**Table of densities of states near the Fermi level for crystals of two elements**

This table holds calculated densities of states near the Fermi level for 14 crystals of two elements. The method is PW91, and the program is SIESTA 5.4.2. Structure relaxation was done separately, with PBEsol. The mean atomic mass is read off the formula. It is not an output of the calculations.

<table>
<tr><th>crystal</th><th>mean atomic mass (u)</th><th>DOS within 0.2 eV of the Fermi level (states/eV per atom)</th></tr>
<tr><td>ScN (rock salt)</td><td>29</td><td>0.024</td></tr>
<tr><td>TiSi2 (Cmcm)</td><td>35</td><td>0.261</td></tr>
<tr><td>GaFe3 (P6_3/mmc)</td><td>59</td><td>0.538</td></tr>
<tr><td>ZrV2 (cubic Laves)</td><td>64</td><td>1.828</td></tr>
<tr><td>NiAs2 (fluorite)</td><td>70</td><td>0.292</td></tr>
<tr><td>ZrCo2 (cubic Laves)</td><td>70</td><td>1.217</td></tr>
<tr><td>Fe3Pt (Cu3Au type)</td><td>91</td><td>1.032</td></tr>
<tr><td>Si5Pb3 (Amm2)</td><td>95</td><td>0.228</td></tr>
<tr><td>TaC (P-62m)</td><td>96</td><td>0.590</td></tr>
<tr><td>TaP (P-62m)</td><td>106</td><td>0.356</td></tr>
<tr><td>HfGe2 (Cmcm)</td><td>108</td><td>0.248</td></tr>
<tr><td>Ta2Ga3 (P4/m)</td><td>114</td><td>0.472</td></tr>
<tr><td>AuSn3 (I4/mmm)</td><td>138</td><td>0.458</td></tr>
<tr><td>WMo (Pmmm)</td><td>140</td><td>0.524</td></tr>
</table>

Between the mean atomic mass and the density of states near the Fermi level there is no clear pattern here. The density of states near the Fermi level ranges from 0.024 states/eV per atom for ScN up to 1.828 states/eV per atom for ZrV2.